Calculations with PBE0@PBE in GPAW 26.7.0 were carried out for 16 crystals that contain oxygen. The table gives the resulting band gaps. The crystal structures were relaxed beforehand with PBEsol. The mean atomic mass listed in the table is not a calculated result. It follows directly from the chemical formula.

| crystal | structure | mean atomic mass (u) | band gap (eV) |
|---|---|---|---|
| LuTaO4 | P-4m2 | 70.0 | 5.226 |
| LuTaO4 | P2/c | 70.0 | 6.725 |
| TaPSe2O2 | Pm | 67.0 | 3.085 |
| KLaHf2O6 | P4/mmm | 63.1 | 5.952 |
| LuYO3 | P6_3/mmc | 62.4 | 5.855 |
| Sr3ZrHf2O9 | P4/mmm | 57.0 | 6.112 |
| SrO | NiAs type | 51.8 | 5.492 |
| SnO2 | P1 | 50.2 | 4.728 |
| LiTaO3 | P4mm | 47.2 | 4.743 |
| WMoO6 | P4cc | 47.0 | 3.087 |
| Cd2SiSnO6 | R3 | 46.8 | 3.955 |
| LaAlO3 | I4/mcm | 42.8 | 5.968 |
| LaTaSi2O8 | I-4m2 | 42.0 | 5.700 |
| SrHfAl2O6 | P4/mmm | 41.6 | 4.659 |
| HfSi2SnO8 | Cmmm | 40.1 | 5.467 |
| Al3InO6 | C2/m | 29.2 | 5.662 |

For these crystals, knowing the mean atomic mass gives little indication of the band gap.